Films with (11-20) faces compared by band gap and surface energy

This table gives calculated band gap and surface energy of 8 films with (11-20) faces. The calculations were done with PBEsol in GPAW.

| crystal | crystal structure | film | band gap (eV) | surface energy (J/m²) |
|---|---|---|---|---|
| CuPt(11-20) | R-3m | 5.4 Å | 0.0 | 2.22 |
| YTaBe2Si2(11-20) | P-3m1 | 7.4 Å | 0.0 | 1.79 |
| HfMoN2(11-20) | P-6m2 | 7.4 Å | 0.0 | 1.77 |
| Al2Cu(11-20) | CdI2 type | 4.3 Å | 0.0 | 1.29 |
| NaNbSe2(11-20) | P6_3/mmc | 5.3 Å | 0.0 | 0.94 |
| AlIn2P2N(11-20) | P3m1 | 3.8 Å | 1.8 | 0.61 |
| Ga3Sb2P(11-20) | P3m1 | 4.2 Å | 1.3 | 0.49 |
| Al2BiAs(11-20) | P3m1 | 4.2 Å | 1.5 | 0.44 |

In general, the surface energy decreases as the band gap increases, though not in every case. The trend does not always hold. AlIn2P2N(11-20) has a larger band gap than Ga3Sb2P(11-20) (1.8 eV against 1.3 eV), yet its surface energy is higher: 0.61 J/m² compared with 0.49 J/m².

Splitting the table by whether the crystals contain aluminium gives a mean surface energy of 0.78 J/m² for those 3 and 1.44 J/m² for the others. CuPt(11-20) and Al2BiAs(11-20) mark the two ends of the range in surface energy, with 2.22 J/m² and 0.44 J/m².